Calculated volume per atom and maximum zone-centre phonon frequency without LO shift for crystals that contain zirconium

Listed below are 8 crystals that contain zirconium together with their volume per atom and maximum zone-centre phonon frequency without LO shift, each obtained from a PET-OMat-S calculation in UPET 0.3.1.

| crystal | structure | volume per atom (Å³) | max. phonon at Γ, no LO shift (cm⁻¹) |
|---|---|---|---|
| ZrHf | R-3m | 22.803 | 108.1 |
| ZrHfGeSe6 | P3m1 | 22.537 | 188.4 |
| BaZrNi10 | P6/mmm | 13.820 | 341.7 |
| ZrTi3Si2Ge2 | Pmm2 | 16.411 | 342.6 |
| ZrRu2N3 | I4/mmm | 10.595 | 546.7 |
| ZrMo2CN2 | P3m1 | 10.940 | 630.8 |
| ZrHfO4 | C2/m | 14.367 | 752.5 |
| ZrWO5 | Pmm2 | 13.727 | 873.0 |

There is a general tendency for the maximum zone-centre phonon frequency without LO shift to be lower where the volume per atom is larger, although the pattern is not strict. One departure from the trend involves ZrHfO4 and ZrRu2N3. The volume per atom is 14.367 Å³ for ZrHfO4 and 10.595 Å³ for ZrRu2N3, whereas the maximum zone-centre phonon frequency without LO shift is 752.5 cm⁻¹ and 546.7 cm⁻¹ respectively, so the maximum zone-centre phonon frequency without LO shift of ZrHfO4 is higher despite its larger volume per atom. Although the volume per atom of BaZrNi10 (13.820 Å³) is close to that of ZrWO5 (13.727 Å³), their maximum zone-centre phonon frequencies without LO shift differ markedly: 341.7 cm⁻¹ against 873.0 cm⁻¹. In terms of maximum zone-centre phonon frequency without LO shift, ZrWO5 (873.0 cm⁻¹) and ZrHf (108.1 cm⁻¹) mark the two ends of the range.

Some of the crystals considered exist only on paper, and calculations of this type give no indication of whether all of them can be made.